Calculated mean nearest-neighbour distance, maximum zone-centre phonon frequency without LO shift and formation energy of crystals of four elements

The table below holds 7 crystals of four elements. Its columns give the mean nearest-neighbour distance, maximum zone-centre phonon frequency without LO shift and formation energy. The values come from calculations with PET-OMat-S in UPET.

```
crystal            mean nearest-neighbour distance (Å)  max. phonon at Γ, no LO shift (cm⁻¹)  formation energy (eV/atom)
La2CoPdSi4 (Amm2)                                2.552                                397.49                      -0.697
SrGaGeH (P3m1)                                   2.139                               1120.89                      -0.480
Sn2Pb3Te4Se (R3m)                                3.190                                139.77                      -0.394
CuAuSn4Pb4 (C2)                                  2.850                                143.41                      -0.012
CdFe4PbB4 (Cmmm)                                 2.125                                890.03                       0.015
TiMoSiC3 (P3m1)                                  1.959                                750.48                       0.105
InCo3AgBi (P-6m2)                                2.608                                211.02                       0.476
```

The maximum zone-centre phonon frequency without LO shift is highest for SrGaGeH (1120.89 cm⁻¹). It is lowest for Sn2Pb3Te4Se (139.77 cm⁻¹). Crystals with a higher maximum zone-centre phonon frequency without LO shift mostly have a smaller mean nearest-neighbour distance. This is a tendency, not a strict rule. One exception is SrGaGeH against TiMoSiC3. SrGaGeH has the higher maximum zone-centre phonon frequency without LO shift (1120.89 cm⁻¹ against 750.48 cm⁻¹). Yet its mean nearest-neighbour distance is larger: 2.139 Å against 1.959 Å.